## Calculated volume per atom, formation energy and density of crystals that contain titanium

In this section we turn to 8 crystals that contain titanium, whose volume per atom, formation energy and density were calculated with MACE-MPA-0 using MACE and are set out in the table below. The mean atomic mass is listed alongside the calculated values, although it follows simply from the composition given by the formula.

```
crystal,structure,volume per atom (Å³),formation energy (eV/atom),density (g/cm³),mean atomic mass (u)
ZrTiO4,P2_1/m,11.365,-3.29,4.945,33.8
Ti2TaNbO8,Immm,11.488,-2.96,5.994,41.5
CaTiAl2O6,P4/mmm,9.793,-2.74,4.034,23.8
KTi2BiO6,Amm2,12.715,-2.59,5.744,44.0
Zr2TiN3,Immm,11.462,-1.70,6.576,45.4
BaTiS3,P4mm,22.832,-1.62,4.093,56.3
TiSnAs2Se2,Imm2,22.841,-0.43,5.748,79.1
TiCuAgRu,P4mm,15.137,-0.09,8.786,80.1
```

A tendency can be seen between the two properties, in that a higher mean atomic mass usually comes with a higher formation energy. A departure from this tendency is seen for ZrTiO4 and CaTiAl2O6. Of the two, ZrTiO4 has the higher mean atomic mass, 33.8 u compared with 23.8 u, whereas its formation energy, −3.29 eV/atom, is lower than the −2.74 eV/atom of CaTiAl2O6.